Calculations with PET-OMat-S in UPET were made for 12 crystals of four elements, and the shear modulus, minimum optical phonon frequency and elastic constant C13 obtained from them are listed below.

```
crystal            shear modulus (GPa)  min. optical phonon at Γ (cm⁻¹)  C13 (GPa)
NaLaPI (P4/mmm)                  23.47                              -71        9.4
KNaNbSe2 (P3m1)                   7.93                               72       11.6
CdSnTeS (P4/mmm)                 23.10                             -116       21.3
Mg3HgTe3Se (R3m)                 12.70                               22       22.5
NaTiBrN (R3m)                    35.61                               82       24.5
AlIn2AsP2 (P3m1)                 31.59                               45       32.7
NiCuSnBi (P3m1)                  35.09                              100       60.1
LaFe2BiO6 (R3)                   62.43                               92       61.9
TiAl5WMo (P4/mmm)                49.56                              108       84.6
Ti4Sn2CN (P-3m1)                 78.26                               73       92.3
TiTa2Co8W (P3m1)                 97.33                              -36      126.5
ZrTaW2Mo4 (R-3m)                 84.50                              121      177.7
```

Of all the crystals listed, ZrTaW2Mo4 had the highest elastic constant C13 and NaLaPI the lowest. The elastic constant C13 and the shear modulus went largely together: a higher elastic constant C13 usually came with a higher shear modulus.

An exception was found in Mg3HgTe3Se and NaLaPI. Although the elastic constant C13 was higher for Mg3HgTe3Se (22.5 GPa) than for NaLaPI (9.4 GPa), the shear modulus of Mg3HgTe3Se was lower: 12.70 GPa against 23.47 GPa. The 3 crystals that contain tungsten had a mean elastic constant C13 of 129.6 GPa, the others one of 37.4 GPa.

The phonon frequencies were listed with imaginary modes given as negative numbers. Any such mode meant that the structure, as built, was not stable.